## Mean nearest-neighbour distance and band gap of crystals that contain calcium

Listed: 8 crystals that contain calcium, with their mean nearest-neighbour distance and band gap from r2SCAN calculations in the unnamed code.

| crystal | structure | mean nearest-neighbour distance (Å) | band gap (eV) |
|---|---|---|---|
| Ca2Ir2O5 | Pbam | 2.06 | 0.000 |
| SrCaLiPt | Cm | 2.81 | 0.000 |
| SrCaTi2O6 | Pmm2 | 2.02 | 2.415 |
| Ca2CrWO8 | I-4m2 | 1.82 | 3.147 |
| SrCaTi2O6 | R3 | 1.98 | 4.071 |
| CaReF6 | R-3m | 2.03 | 2.585 |
| CaSiO3 | cubic perovskite | 1.93 | 4.888 |
| SrCaMg2O8 | P-1 | 1.73 | 3.639 |

The mean nearest-neighbour distance is largest for SrCaLiPt (2.81 Å) and smallest for SrCaMg2O8 (1.73 Å). Band gap and mean nearest-neighbour distance mostly run opposite: a larger band gap usually means a smaller mean nearest-neighbour distance.

An exception: the band gap of SrCaTi2O6 (R3) is larger than that of Ca2CrWO8 (4.071 eV against 3.147 eV), but its mean nearest-neighbour distance is larger (1.98 Å against 1.82 Å). CaSiO3 and SrCaMg2O8 also depart from the tendency: the band gap of CaSiO3, 4.888 eV, is larger than that of SrCaMg2O8, 3.639 eV, but the mean nearest-neighbour distance of CaSiO3, 1.93 Å, is larger than that of SrCaMg2O8, 1.73 Å.